**Computed distance to the site's neighbours and change in volume per atom for point defects in crystals that contain silicon**

Below are PBEsol values of distance to the site's neighbours and change in volume per atom for 10 point defects in crystals that contain silicon, all calculated with VASP 6.6.1.

| crystal | crystal structure | defect | mean distance to neighbours (Å) | change in volume (%) |
|---|---|---|---|---|
| NaAlSi | P4/nmm | 12.5% Mg | 3.25 | −1.820 |
| Si4Ge3Sn5 | P3m1 | Sb-doped, cell of 36 atoms | 2.75 | 1.777 |
| TiMoSi2 | Pmn2_1 | 12.5% Zr | 2.68 | 1.361 |
| Mo4SiGe7 | Pm | 14.3% Al | 2.61 | 0.059 |
| SiGe | R3m | Ga-doped, +2.4% biaxial strain in the (0001) plane, cell of 32 atoms | 2.45 | 0.124 |
| Si3Pb3N8 | C2 | 6.25% S | 2.27 | 4.940 |
| MgZnSiO4 | Imma | Au-doped, cell of 28 atoms | 2.23 | 2.256 |
| MgSiN2 | P3m1 | Cu-doped, cell of 36 atoms | 1.97 | −1.038 |
| SiC | I-4m2 | B-doped, +1% biaxial strain in the (001) plane, cell of 54 atoms | 1.94 | 0.377 |
| Si7Ge3C4 | Imm2 | 12.5% N | 1.91 | −1.331 |

The table shows no clear relation between distance to the site's neighbours and change in volume per atom. Values of change in volume per atom range from −1.820 % for NaAlSi with 12.5% Mg to 4.940 % for Si3Pb3N8 with 6.25% S.